**Calculated Young's modulus, density and Poisson's ratio of crystals that contain aluminium**

The following table gives Young's modulus, density and Poisson's ratio for each of 10 crystals that contain aluminium, as calculated at the SevenNet-0 level in SevenNet.

```
crystal      structure  Young's modulus (GPa)  density (g/cm³)  Poisson's ratio
Li3AlGa2S6        C2/m                     74            3.167           0.2631
AlGaIn3P5       C222_1                     75            4.128           0.3039
Al3InBP5            Cm                     89            3.060           0.3334
NaLiAl2O4       C222_1                    106            2.571           0.2789
AlInCo2Cu2        P3m1                    112            7.713           0.3579
LaScAlBiO6          R3                    119            6.396           0.3393
YAlIn2O6            R3                    170            5.875           0.3233
MgAl3GaCdO8        R3m                    171            4.665           0.3333
AlInO3             R-3                    199            5.791           0.3112
Al4InN5            R3m                    226            4.164           0.2976
```

The highest density in the table belongs to AlInCo2Cu2, at 7.713 g/cm³, and the lowest to NaLiAl2O4, at 2.571 g/cm³. When the crystals are compared pairwise, the one with the higher density mostly has the higher Poisson's ratio too. Not every pair follows the rule. For AlInO3 the density is 5.791 g/cm³ and for Al3InBP5 it is 3.060 g/cm³, yet the Poisson's ratio of AlInO3 (0.3112) is lower than that of Al3InBP5 (0.3334).